Table of calculated band gap and formation energy for crystals of space group Cmme that contain oxygen

The band gap and formation energy reported here for 6 crystals of space group Cmme that contain oxygen are calculated values. They were obtained with GPAW, using PBE. The mean atomic mass is not a calculated quantity. It follows directly from the chemical formula. It is known that PBE usually gives band gaps smaller than those measured.

| crystal | band gap (eV) | mean atomic mass (u) | formation energy (eV/atom) |
|---|---|---|---|
| Mg2ZnSiO5 | 2.44 | 24.67 | −2.38 |
| Cd2ClOF | 0.98 | 59.05 | −1.34 |
| InCuO | 0.00 | 64.79 | −0.45 |
| InAgO | 0.00 | 79.56 | −0.30 |
| Pb2ClOF | 2.58 | 96.97 | −1.58 |
| InHgO | 0.00 | 110.47 | −0.13 |

Where the band gap is larger, the formation energy is mostly lower. Counter to this tendency, the formation energy of Pb2ClOF (−1.58 eV/atom) is higher than that of Mg2ZnSiO5 (−2.38 eV/atom), even though the band gap of Pb2ClOF is larger (2.58 eV vs 2.44 eV). Averaged over the 3 crystals that contain indium, the band gap is 0.00 eV. For the other crystals, the average is 2.00 eV.